# Computed lattice parameter a, formation energy, transverse speed of sound and longitudinal speed of sound for a set of crystals of space group Pmm2

The table below lists the lattice parameter a, formation energy, transverse speed of sound and longitudinal speed of sound of 10 crystals of space group Pmm2. All values were calculated with LDA in CP2K.

| crystal | a (Å) | formation energy (eV/atom) | transverse speed of sound (km/s) | longitudinal speed of sound (km/s) |
|---|---|---|---|---|
| Hg4TeSe3 | 4.373 | -0.18 | 1.32 | 3.0 |
| Cd4Te3Se | 4.494 | -0.40 | 1.62 | 3.4 |
| Cd4TeSe3 | 4.349 | -0.48 | 1.66 | 3.6 |
| GaIn3Sb2As2 | 4.346 | -0.14 | 2.11 | 3.9 |
| ZnCdSeS | 3.970 | -0.68 | 2.14 | 4.4 |
| InCuSeS | 3.959 | -0.52 | 2.17 | 4.5 |
| Zn4TeSe3 | 4.036 | -0.60 | 2.30 | 4.3 |
| GaInAsP | 4.023 | -0.27 | 2.74 | 4.9 |
| Al2In2SbAsP2 | 4.108 | -0.30 | 2.77 | 5.0 |
| Si4Ge6SnPb | 4.003 | 0.08 | 3.08 | 5.1 |

Looking at the longitudinal speed of sound column, Si4Ge6SnPb comes out on top with 5.1 km/s and Hg4TeSe3 at the bottom with 3.0 km/s. Across most of the table, the crystals with a higher longitudinal speed of sound are also the ones with a higher transverse speed of sound. This does not hold for ZnCdSeS and Zn4TeSe3. Although ZnCdSeS has the higher longitudinal speed of sound of the two (4.4 km/s against 4.3 km/s), its transverse speed of sound is lower, at 2.14 km/s against 2.30 km/s.